Crystals that contain silver compared by minimum direct gaps

Using HSE06 in VASP 6.6.1, we obtained the minimum direct gaps of 9 crystals that contain silver. The table shows them. All geometries had been optimized with PBEsol before this work. The column for mean atomic mass is derived from the formula rather than calculated.

```
crystal               mean atomic mass (u)  minimum direct gap (eV)
HfAg4Se2S2 (P-42_1m)                  92.4                      2.4
BaTiAg2Se4 (I222)                     89.6                      0.8
Ag2O (Pn-3m)                          77.2                      1.2
NaAgICl (P4/mmm)                      73.3                      4.0
Ag5PS4Cl2 (Amm2)                      64.1                      3.0
Ba2AgIO6 (Fm-3m)                      60.5                      1.1
Cs2InAgF6 (Fm-3m)                     60.2                      3.9
LiAgS (half-Heusler)                  49.0                      1.6
NaAgO (P4/nmm)                        49.0                      0.6
```

NaAgICl has the largest minimum direct gap, 4.0 eV. NaAgO has the smallest minimum direct gap, 0.6 eV. The mean atomic mass does not follow the minimum direct gap in any clear way here. On average, the minimum direct gap is 1.0 eV for the 3 crystals that contain oxygen. For the rest, it is 2.6 eV.